**Computed density, formation energy and mean nearest-neighbour distance for a set of crystals that contain arsenic**

The table lists the density, formation energy and mean nearest-neighbour distance of 21 crystals that contain arsenic. All values were calculated with r2SCAN in GPAW.

```
crystal              density (g/cm³)  formation energy (eV/atom)  mean nearest-neighbour distance (Å)
Ca3As2O8 (R-3m)                4.013                      -2.431                                 1.83
SrAs2C (R-3m)                  3.039                       0.056                                 2.12
GaAs (Pa-3)                    5.669                      -0.296                                 2.42
Al3As2P (I-4m2)                3.275                      -0.669                                 2.42
GaAl3As4 (P-43m)               4.076                      -0.589                                 2.46
AlGaInAs3 (Cm)                 4.913                      -0.489                                 2.48
TaZn2SbAs4 (Pmm2)              6.045                      -0.060                                 2.49
Ga3InAs4 (P3m1)                5.345                      -0.408                                 2.49
Ga5InSbAs5 (P3m1)              5.363                      -0.368                                 2.49
Al2GaIn2SbAs4 (Cm)             4.914                      -0.426                                 2.51
Al5InSb2As4 (Pm)               4.248                      -0.442                                 2.52
GaInAs2 (P-4m2)                5.433                      -0.406                                 2.52
ZnCdSn2As4 (I-4)               5.563                      -0.233                                 2.53
Nb4AsP3 (Pmm2)                 6.844                      -1.031                                 2.55
TaWMo2As4 (Pmm2)              10.774                      -0.269                                 2.56
Cd4As2Se (P-6m2)               5.478                      -0.252                                 2.58
In2AgAsSe2 (I-4m2)             5.600                      -0.477                                 2.63
Hf3As4 (C2/m)                  8.882                      -0.999                                 2.66
GaInAs2 (Imma)                 6.620                      -0.078                                 2.72
BaCaPd4As4 (I4/mmm)            7.220                      -0.773                                 2.73
Al4Sb3As (Cmmm)                5.446                       0.273                                 2.88
```

Al4Sb3As shows the highest formation energy in the table, with 0.273 eV/atom. Ca3As2O8 lies at the other end, with -2.431 eV/atom. No systematic trend links the formation energy to the mean nearest-neighbour distance in this set.

The calculations do not establish that all of these crystals can be made. Several exist only as theoretical structures.